**Volume per atom and density across crystals of space group P-3m1**

The table below lists the volume per atom and density of 16 crystals of space group P-3m1, calculated with PBE in VASP. Unlike the other columns, the mean atomic mass comes from the formula alone, not from the calculations.

\begin{tabular}{lrrr}
\hline
crystal & mean atomic mass (u) & volume per atom (Å³) & density (g/cm³) \\
\hline
Be4H & 7.41 & 7.2 & 1.7 \\
Li2Be3C2 & 9.28 & 11.4 & 1.4 \\
Ti2B3 & 25.63 & 10.8 & 4.0 \\
Sc5Al & 41.96 & 23.3 & 3.0 \\
Li2Sn & 44.20 & 22.0 & 3.3 \\
Co3Si2 & 46.59 & 11.6 & 6.7 \\
MgZr2N & 55.19 & 17.9 & 5.1 \\
AlCu5 & 57.45 & 12.6 & 7.6 \\
Na3Te2 & 64.83 & 32.4 & 3.3 \\
Eu2O3 & 70.38 & 14.7 & 7.9 \\
TiMoSe4 & 76.62 & 23.3 & 5.5 \\
Sn2TeS3 & 76.87 & 24.2 & 5.3 \\
Hf3H4 & 77.07 & 11.0 & 11.6 \\
In3Cl2 & 83.07 & 32.5 & 4.2 \\
Ta2As3 & 117.33 & 19.3 & 10.1 \\
Ta2Sn3 & 143.61 & 23.7 & 10.0 \\
\hline
\end{tabular}

Sorting the table by density shows the mean atomic mass mostly increasing along with it. Compare AlCu5 and In3Cl2. The density of AlCu5 (7.6 g/cm³) is higher than that of In3Cl2 (4.2 g/cm³), but the mean atomic mass of AlCu5 (57.45 u) is lower than that of In3Cl2 (83.07 u). One might expect In3Cl2 to be denser than AlCu5, since its atoms are heavier. They also take up more room, however (32.5 Å³ per atom against 12.6 Å³), and this outweighs the extra mass.